**Crystals of space group P4/mmm: extinction coefficient at 193 nm, formation energy and lattice parameter c**

Calculations with rMS-RPBEl in VASP gave the extinction coefficient at 193 nm, formation energy and lattice parameter c of the 6 crystals of space group P4/mmm in this table.

| crystal | extinction coefficient at 193 nm | formation energy (eV/atom) | c (Å) |
|---|---|---|---|
| TaAlPb2O6 | 2.080 | -2.004 | 7.8939 |
| FeSi2 | 3.326 | -0.354 | 5.1370 |
| RuSi2 | 2.868 | -0.424 | 5.2542 |
| TaFePb2O6 | 1.905 | -1.574 | 8.1893 |
| TaRuPb2O6 | 1.703 | -1.405 | 8.0561 |
| FeRuSi4 | 2.994 | -0.348 | 5.2136 |

The extinction coefficient at 193 nm ranges from 1.703 for TaRuPb2O6 to 3.326 for FeSi2. As a tendency, the lattice parameter c is smaller where the extinction coefficient at 193 nm is higher. TaFePb2O6 breaks this tendency: its extinction coefficient at 193 nm is higher than that of TaRuPb2O6 (1.905 against 1.703), yet its lattice parameter c is larger (8.1893 Å against 8.0561 Å). The 3 crystals that contain lead have a mean extinction coefficient at 193 nm of 1.896, the others one of 3.063.